Calculations with vdW-DF-cx in SIESTA 5.4.2 were made for 9 crystals of the Cu3Au type, and the lattice parameter a and minimum optical phonon frequency obtained from them are listed below.

```
crystal  a (Å)  min. optical phonon at Γ (cm⁻¹)
Ni3Pt    3.612                            174.9
Cu3Pt    3.680                            140.8
LuIn3    4.547                             88.1
YIn3     4.588                             95.9
MgIn3    4.616                             59.2
LaIn3    4.733                             67.9
YPb3     4.838                             66.0
NaPb3    4.896                             48.4
CaPb3    4.904                             37.7
```

As a tendency, the minimum optical phonon frequency decreased across the table as the lattice parameter a increased. This did not hold for YIn3 and LuIn3. The lattice parameter a of YIn3 was larger (4.588 Å against 4.547 Å), while its minimum optical phonon frequency was higher (95.9 cm⁻¹ against 88.1 cm⁻¹). The values of the lattice parameter a spanned the range between Ni3Pt, with 3.612 Å, and CaPb3, with 4.904 Å.